Below are 8 point defects in crystals that contain chlorine with their maximum gap near the Fermi level and maximum atomic spin moment. The values were calculated with LDA, using GPAW.

| crystal | crystal structure | defect | max. gap near the Fermi level (eV) | max. spin moment of an atom (μB) |
|---|---|---|---|---|
| Cs2TeCl6 | Fm-3m | Mo-doped, cell of 36 atoms | 0.99 | 1.48 |
| CsCl | CsCl type | Se-doped, cell of 32 atoms | 3.74 | 0.34 |
| BaCaCl2F2 | P4mm | 25% S | 3.07 | 0.37 |
| Cs2ICl | R-3m | Cl interstitial, cell of 29 atoms | 3.44 | 0.13 |
| CaLi6Cl8 | Fm-3m | Pb-doped, cell of 30 atoms | 3.01 | 0.19 |
| CrClO | – | O vacancy, sheet, cell of 23 atoms | 0.44 | 2.69 |
| LiAgCl2 | I4_1/amd | Ni-doped, cell of 32 atoms | 0.34 | 0.82 |
| CsICl2 | R-3m | Cl vacancy, cell of 31 atoms | 1.20 | 0.29 |

There is a tendency for the maximum gap near the Fermi level to be smaller in crystals whose maximum atomic spin moment is larger. Compare Se-doped CsCl with Pb-doped CaLi6Cl8: maximum atomic spin moment 0.34 μB against 0.19 μB, maximum gap near the Fermi level 3.74 eV against 3.01 eV. The maximum atomic spin moment of Se-doped CsCl is larger, and still its maximum gap near the Fermi level is larger.